**Computed maximum zone-centre phonon frequency without LO shift, formation energy and volume per atom of crystals that contain gallium**

For 9 crystals that contain gallium we calculated the maximum zone-centre phonon frequency without LO shift, formation energy and volume per atom with MACE-MPA-0 in MACE 0.3.16, and the table collects the results.

| crystal | structure | max. phonon at Γ, no LO shift (cm⁻¹) | formation energy (eV/atom) | volume per atom (Å³) |
|---|---|---|---|---|
| Ga3In4BN8 | Pm | 903.25 | -0.13 | 12.888 |
| La2GaInO6 | P4/mmm | 786.70 | -2.55 | 13.225 |
| Al2Ga3As2N3 | R3m | 627.12 | -0.37 | 15.387 |
| AlGa3P2N2 | Cmm2 | 445.27 | -0.39 | 15.715 |
| Ca3GaN3 | P4/mmm | 765.80 | -0.74 | 16.490 |
| LiMgGa2Ge2 | P3m1 | 207.97 | -0.15 | 18.812 |
| GaBSbP | Pmm2 | 486.22 | 0.01 | 18.852 |
| La2Ga8Co | P4/mmm | 223.80 | -0.46 | 20.167 |
| GaAuTe2 | R3m | 197.38 | -0.21 | 32.043 |

The maximum zone-centre phonon frequency without LO shift is highest for Ga3In4BN8 (903.25 cm⁻¹) and lowest for GaAuTe2 (197.38 cm⁻¹). Roughly speaking, the crystals with the higher maximum zone-centre phonon frequency without LO shift are the ones with the smaller volume per atom, though there are exceptions. One pair that breaks the pattern is Ca3GaN3 and Al2Ga3As2N3. The maximum zone-centre phonon frequency without LO shift of Ca3GaN3 is 765.80 cm⁻¹ and that of Al2Ga3As2N3 is 627.12 cm⁻¹, yet the volume per atom of Ca3GaN3, 16.490 Å³, is larger than the 15.387 Å³ of Al2Ga3As2N3. The 4 crystals that contain nitrogen have a mean maximum zone-centre phonon frequency without LO shift of 685.36 cm⁻¹. For the rest, the mean is 380.41 cm⁻¹.

These results say nothing about whether every crystal here can be made. Some are known only on paper.